**Results for crystals that contain antimony: shear modulus, bulk modulus and maximum zone-centre phonon frequency without LO shift**

Here we have 10 crystals that contain antimony. Their shear modulus, bulk modulus and maximum zone-centre phonon frequency without LO shift were computed with SevenNet-l3i5, using SevenNet.

```
crystal      structure  shear modulus (GPa)  bulk modulus (GPa)  max. phonon at Γ, no LO shift (cm⁻¹)
Ga4BiSb3         P-4m2                 16.0                  24                                   175
AlGa4InSb6        P3m1                 16.3                  33                                   259
In2SbP             R3m                 18.9                  43                                   296
InSb         rock salt                 14.4                  49                                    39
AlGa4Sb2As3         Cm                 24.8                  52                                   313
HfCrSb2          P-3m1                 30.9                  63                                   190
LaAlNiSb        Pmn2_1                 27.2                  65                                   332
Ba2ScSbO6       P4/mmm                 83.6                 122                                   641
AlAgSb4O12        P2/m                 45.2                 125                                   667
Ca2BiSbO6         C2/m                 48.8                 128                                   650
```

At one end of the bulk modulus range we find Ca2BiSbO6 with 128 GPa, and at the other end Ga4BiSb3 with 24 GPa. The bulk modulus and the shear modulus move in the same direction for most of these crystals, with a higher bulk modulus generally meaning a higher shear modulus. Look at InSb and AlGa4InSb6 to see that the rule is not strict: InSb has a higher bulk modulus (49 GPa against 33 GPa), but a lower shear modulus (14.4 GPa against 16.3 GPa). The 3 crystals that contain oxygen have a mean bulk modulus of 125 GPa, and the others one of 47 GPa.